This table contains calculated values of minimum direct gap and volume per atom for 14 crystals of two elements. The calculations used HSE06 and were carried out in the unnamed plane-wave code.

| crystal | minimum direct gap (eV) | volume per atom (Å³) |
|---|---|---|
| MgS (wurtzite) | 4.526 | 22.687 |
| La2O3 (P-3m1) | 5.404 | 16.331 |
| CdSe (zinc blende) | 1.478 | 28.986 |
| Cu2Se (Pn-3m) | 2.837 | 24.038 |
| ZnTe (wurtzite) | 2.190 | 29.030 |
| HfO2 (fluorite) | 5.413 | 10.772 |
| ZnTe (zinc blende) | 2.155 | 29.012 |
| MoO3 (Pnma) | 0.982 | 12.985 |
| GaSb (zinc blende) | 0.795 | 28.931 |
| MgS (NiAs type) | 4.690 | 17.604 |
| SiGe (zinc blende) | 2.498 | 21.384 |
| InN (wurtzite) | 0.730 | 15.449 |
| SiGe (P6_3mc) | 1.307 | 21.363 |
| ZnS (P6_3mc) | 3.293 | 19.963 |

The largest volume per atom in the table belongs to ZnTe (wurtzite) (29.030 Å³), the smallest to HfO2 (10.772 Å³). No clear relation between volume per atom and minimum direct gap is seen in this table. Splitting the table into the 3 crystals that contain oxygen and the remainder gives mean volumes per atom of 13.363 Å³ and 23.495 Å³, respectively.